The following table contains calculated values of the volume per atom and density of states near the Fermi level for 12 crystals that contain oxygen. The calculations were carried out in CP2K 2026.2 with rev-vdW-DF2. It should be noted that the mean atomic mass is taken from the formula rather than from the calculations.

| crystal | mean atomic mass (u) | volume per atom (Å³) | DOS within 0.2 eV of the Fermi level (states/eV per atom) |
|---|---|---|---|
| Sr2TiNbO6 (P4/mmm) | 41.2 | 12.78 | 0.2 |
| NbO2 (P4_2/mnm) | 41.6 | 12.00 | 0.5 |
| NbO2 (CdI2 type) | 41.6 | 12.77 | 1.0 |
| NbO2 (R-3m) | 41.6 | 11.88 | 0.8 |
| SrGeO3 (cubic perovskite) | 41.6 | 11.57 | 0.1 |
| RuO2 (P4_2/mnm) | 44.4 | 10.63 | 0.6 |
| WMoO5 (I4mm) | 51.4 | 17.75 | 0.4 |
| CdO (rock salt) | 64.2 | 13.49 | 0.3 |
| BaZrO2 (R3m) | 65.1 | 20.76 | 0.3 |
| TaO2 (P4_2/mnm) | 71.0 | 11.69 | 0.4 |
| CoPtO2 (R-3m) | 71.5 | 10.42 | 0.2 |
| WO2 (rutile) | 71.9 | 11.04 | 0.3 |

The density of states near the Fermi level ranges from 0.1 states/eV per atom for SrGeO3 to 1.0 states/eV per atom for NbO2 (CdI2 type). No consistent connection is found between the density of states near the Fermi level and the mean atomic mass of the crystals listed.